Data set on films that contain aluminium: work function and density of states near the Fermi level

In the table, 18 films that contain aluminium are listed together with their work function and density of states near the Fermi level, obtained from PBE calculations performed in SIESTA 5.4.2. Prior to these calculations, the structures had been relaxed using PBEsol.

\begin{tabular}{lrrrr}
\hline
crystal & crystal structure & film & work function (eV) & DOS within 0.2 eV of the Fermi level (states/eV per atom) \\
\hline
Zr2Al(11-20) & P6\_3/mmc & 9.7 Å & 3.661 & 1.159 \\
VAl(11-20) & WC type & 4.1 Å & 3.784 & 0.970 \\
TaAlCo2(110) & P4/mmm & 9.8 Å & 4.231 & 0.914 \\
AlNiCu(11-20) & P3m1 & 6.6 Å & 4.178 & 0.774 \\
Al3CoRhRu(010) & Amm2 & 6.2 Å & 4.574 & 0.774 \\
TiAl3NiPt(010) & Amm2 & 3.9 Å & 3.961 & 0.750 \\
TiAl(010) & C2/m & 13.2 Å & 3.109 & 0.717 \\
AlNi(10-10) & R-3m & 4.7 Å & 4.163 & 0.699 \\
Al4CuRu(11-20) & R-3m & 6.1 Å & 4.124 & 0.628 \\
TiAl2Ni3(11-20) & P-3m1 & 8.2 Å & 4.258 & 0.574 \\
ZnAlIr4B4(110) & C2/m & 5.7 Å & 4.242 & 0.571 \\
Al2RhOs(110) & Heusler & 8.4 Å & 4.693 & 0.571 \\
Ta2AlC(11-20) & R-3m & 9.2 Å & 3.395 & 0.545 \\
Al3Ni2Au3(110) & P4mm & 6.9 Å & 4.568 & 0.467 \\
Al5Ni4Pt(110) & P4/mmm & 6.1 Å & 4.610 & 0.464 \\
Al3Ag(001) & C2/m & 9.6 Å & 3.851 & 0.359 \\
GaAl3As4(11-20) & P-3m1 & 9.3 Å & 5.098 & 0.341 \\
Li5Al4(10-10) & P-3m1 & 11.5 Å & 3.093 & 0.287 \\
\hline
\end{tabular}

For the crystals listed here, the work function and the density of states near the Fermi level appear to be unrelated.